The change in volume per atom, distance to the site's neighbours and density of states near the Fermi level shown in the table for 10 point defects in crystals that contain selenium are not measured but computed, using rev-vdW-DF2 as implemented in Quantum ESPRESSO 7.5.

| crystal | crystal structure | defect | change in volume (%) | mean distance to neighbours (Å) | DOS within 0.4 eV of the Fermi level (states/eV per atom) |
|---|---|---|---|---|---|
| TaWTe2Se2 | P3m1 | 25% N, +2% biaxial strain in the (0001) plane | -6.14 | 2.1444 | 0.5 |
| TaWSe4 | P-6m2 | 25% As, +0.5% biaxial strain in the (0001) plane | -5.26 | 2.5317 | 0.6 |
| NbWSe4 | P-3m1 | Ta-doped, cell of 36 atoms | 0.61 | 2.5921 | 0.5 |
| ZrTi2Se3S3 | P3m1 | 8.33% As | -1.01 | 2.6153 | 0.3 |
| TiTeSe | P-6m2 | 25% Nb | -0.20 | 2.6350 | 0.7 |
| PdSe2 | Pa-3 | 12.5% Sb | 2.06 | 2.6390 | 0.5 |
| TiMoTe3Se | P3m1 | Br-doped, cell of 24 atoms | 0.59 | 2.6587 | 0.5 |
| NbW3SeS7 | P3m1 | 14.3% Sb | 2.97 | 2.9106 | 0.4 |
| ZrSe3 | P2_1/m | 25% La | 6.22 | 3.0187 | 0.4 |
| ZrHf2TiSe8 | P-3m1 | 3.12% Bi | 0.40 | 3.0602 | 0.3 |

The distance to the site's neighbours ranges from 2.1444 Å for TaWTe2Se2 with 25% N up to 3.0602 Å for ZrHf2TiSe8 with 3.12% Bi, so these two crystals mark the smallest and the largest distance to the site's neighbours in the table. A general trend links the two properties, in that a larger change in volume per atom usually comes with a larger distance to the site's neighbours. Compare PdSe2 with 12.5% Sb with ZrHf2TiSe8 with 3.12% Bi: PdSe2 with 12.5% Sb has the larger change in volume per atom, 2.06 % against 0.40 %, while its distance to the site's neighbours of 2.6390 Å is smaller than the 3.0602 Å of ZrHf2TiSe8 with 3.12% Bi. If we separate out the 3 crystals that contain zirconium, their mean distance to the site's neighbours is 2.8981 Å, while the others average 2.5874 Å.